6 crystals that contain nickel, each with its Fermi velocity and density of states near the Fermi level. The numbers come from my PBEsol calculations in FLEUR. The structures were relaxed beforehand with PBE.

```
crystal   structure  mean Fermi velocity (×10⁵ m/s)  DOS within 0.2 eV of the Fermi level (states/eV per atom)
YNbZnNi          Pm                           1.904                                                       1.03
NiPtRu2        C2/m                           2.991                                                       1.49
NiAgAsBr        R3m                           3.286                                                       0.66
NiB            Cmcm                           4.544                                                       0.30
Ni2AgSn       F-43m                           5.599                                                       0.64
ZnNiCu2      P4/mmm                           6.374                                                       0.29
```

A higher Fermi velocity tends to go with a lower density of states near the Fermi level, though not in every case. One exception: NiPtRu2 has a higher Fermi velocity than YNbZnNi, 2.991 ×10⁵ m/s against 1.904 ×10⁵ m/s, but its density of states near the Fermi level is higher, 1.49 states/eV per atom against 1.03 states/eV per atom. The Fermi velocity ranges from 1.904 ×10⁵ m/s for YNbZnNi to 6.374 ×10⁵ m/s for ZnNiCu2.